Comparison of volume per atom, band gap and lattice parameter b across crystals of space group Pccn

For 6 crystals of space group Pccn, the volume per atom, band gap and lattice parameter b were calculated with r2SCAN, using VASP, and the results are collected in the following table.

| crystal | volume per atom (Å³) | band gap (eV) | b (Å) |
|---|---|---|---|
| Bi2O3 | 17.91 | 2.648 | 12.6486 |
| SiO2 | 13.60 | 6.340 | 8.0652 |
| SnO2 | 18.06 | 1.201 | 10.0248 |
| Sb2O3 | 16.78 | 2.503 | 12.4089 |
| GeO2 | 16.06 | 3.936 | 8.7724 |
| Y2O3 | 14.72 | 3.660 | 12.2433 |

The largest volume per atom in the table is found for SnO2, at 18.06 Å³, and the smallest volume per atom for SiO2, at 13.60 Å³. As a rule, though not without exceptions, the volume per atom is smaller for those crystals whose band gap is larger. An exception to this is found in Bi2O3 and Sb2O3. The band gap of Bi2O3 is larger (2.648 eV against 2.503 eV), yet its volume per atom is larger, at 17.91 Å³ compared with 16.78 Å³.